## Calculated minimum direct gaps for crystals that contain nitrogen

Listed here are 7 crystals that contain nitrogen with their minimum direct gaps. These are calculated values, obtained with RPBE in VASP 6.6.1, not measurements. Before these calculations, the structures had been relaxed with another method, r2SCAN. The mean atomic mass is not a result of the calculations. It follows directly from the chemical formula.

| crystal | structure | minimum direct gap (eV) | mean atomic mass (u) |
|---|---|---|---|
| YGaIn2N4 | Cm | 0.7 | 56 |
| Ge3Sn3N8 | C2 | 0.7 | 49 |
| Ca4HfN4 | P-1 | 1.4 | 44 |
| GaN | wurtzite | 2.0 | 42 |
| InBN2 | R3m | 0.9 | 38 |
| ScBN2 | R3m | 2.7 | 21 |
| AlBN2 | R3m | 4.1 | 16 |

Of the crystals listed, 3 contain boron. Their mean minimum direct gap is 2.6 eV, while that of the others is 1.2 eV. The mean atomic mass and the minimum direct gap tend to run in opposite directions here. Where the mean atomic mass is higher, the minimum direct gap is mostly smaller. One exception is Ca4HfN4. Its mean atomic mass is higher than that of InBN2 (44 u against 38 u), yet its minimum direct gap is larger (1.4 eV against 0.9 eV).